**Calculated minimum direct gap and volume per atom of crystals of two elements**

The table lists 10 crystals of two elements with their minimum direct gap and volume per atom, all calculated with HSE06 in the unnamed plane-wave code.

| crystal | minimum direct gap (eV) | volume per atom (Å³) |
|---|---|---|
| TiO2 (Pbcn) | 4.30 | 10.11 |
| SiO2 (P4_12_12) | 7.40 | 15.15 |
| ZnO (wurtzite) | 2.51 | 11.94 |
| MgO (R3m) | 5.21 | 11.83 |
| ZnS (P6_3mc) | 3.31 | 19.96 |
| PbS (rock salt) | 0.86 | 26.58 |
| BaC2 (C2/m) | 3.46 | 23.29 |
| GeO2 (Pbcn) | 4.06 | 9.09 |
| Pb3O4 (Pbam) | 2.64 | 17.45 |
| InP (wurtzite) | 1.44 | 25.69 |

In most cases a crystal whose volume per atom is larger than another's has a minimum direct gap that is smaller. This does not hold for SiO2 against GeO2. With 15.15 Å³ its volume per atom is larger than the 9.09 Å³ of GeO2, but its minimum direct gap is larger: 7.40 eV compared with 4.06 eV. Of the crystals in the table, PbS has the largest volume per atom, 26.58 Å³, and GeO2 the smallest, 9.09 Å³.